Crystals of four elements compared by effective electron mass and minimum direct gap

The following 12 crystals of four elements were calculated with RPBE, using GPAW 26.7.0. For each crystal the table shows the effective electron mass and minimum direct gap. Structural relaxation was done beforehand with PBE.

\begin{tabular}{lrr}
\hline
crystal & electron mass (mₑ) & minimum direct gap (eV) \\
\hline
Mg2ZrSiO6 (R3) & 1.10 & 4.783 \\
Mg2SiGeO6 (R3) & 0.41 & 4.664 \\
CsRbCd2F6 (Fm-3m) & 0.43 & 3.359 \\
ZrHfPb2O6 (R3m) & 0.36 & 3.113 \\
Ba3HfTi2O9 (Pmm2) & 0.83 & 2.602 \\
Na2TaNbO6 (P4/m) & 0.44 & 2.252 \\
LaTaPb2O6 (Pmm2) & 0.43 & 2.250 \\
HfTiGe2O6 (Pmm2) & 0.46 & 2.114 \\
Si2GeSnO8 (Pmmm) & 0.28 & 1.598 \\
YBe2N2Cl (P-6m2) & 1.02 & 1.498 \\
GaCuPCl (R3m) & 0.18 & 1.466 \\
Li2TaNbSe6 (R3) & 0.82 & 0.863 \\
\hline
\end{tabular}

- The effective electron mass and the minimum direct gap do not appear to be related in any clear way for these crystals.
- Of all the crystals listed, Mg2ZrSiO6 has the largest effective electron mass, at 1.10 mₑ. The smallest value belongs to GaCuPCl, at 0.18 mₑ.
- With effective electron masses of 0.83 mₑ and 0.82 mₑ, Ba3HfTi2O9 and Li2TaNbSe6 are hardly different in this respect. Their minimum direct gaps, 2.602 eV and 0.863 eV, are clearly apart.